Here we turn to 12 tin-doped crystals. Their substitution energy and distance to the site's neighbours, as listed in the table, come from calculations with PBE performed in the unnamed code.

| crystal | crystal structure | defect | substitution energy (eV) | mean distance to neighbours (Å) |
|---|---|---|---|---|
| InSb | Cmcm | Sn-doped, cell of 24 atoms | 0.11 | 3.14 |
| InCuSe2 | I-42d | Sn-doped, cell of 32 atoms | 0.87 | 2.76 |
| TiNbAl2Ru4 | R-3m | Sn-doped, cell of 32 atoms | 1.13 | 2.67 |
| NiSi | Pnma | Sn-doped, cell of 32 atoms | 1.29 | 2.59 |
| Li2Ga4PtRh | R-3m | Sn-doped, +2% biaxial strain in the (0001) plane, cell of 32 atoms | 0.36 | 2.92 |
| GaInO3 | C2/m | Sn-doped, cell of 30 atoms | 1.83 | 2.01 |
| TiSi2 | Fddd | Sn-doped, +2.4% biaxial strain in the (001) plane, cell of 36 atoms | 1.08 | 2.81 |
| Al5As3P2 | R3m | Sn-doped, cell of 30 atoms | 2.42 | 2.62 |
| InAlN2 | I-42d | Sn-doped, cell of 32 atoms | 0.93 | 2.15 |
| Ga2InP3 | Cm | Sn-doped, −3.6% biaxial strain in the (11-20) plane, cell of 24 atoms | 2.04 | 2.61 |
| CrSb2 | Pnnm | Sn-doped, cell of 24 atoms | 0.31 | 2.81 |
| VCu3S4 | P-43m | Sn-doped, cell of 32 atoms | 4.50 | 2.42 |

No crystal in the table exceeds Sn-doped VCu3S4 in substitution energy (4.50 eV), and none falls below Sn-doped InSb (0.11 eV). Crystals with a larger distance to the site's neighbours tend to have a lower substitution energy. A comparison of Sn-doped Al5As3P2 with Sn-doped InAlN2 runs the other way. With 2.62 Å against 2.15 Å, the distance to the site's neighbours of Sn-doped Al5As3P2 is larger, while its substitution energy, 2.42 eV against 0.93 eV, is higher.

Each defect is taken as neutral, and its energy is stated for atoms exchanged with the pure elements.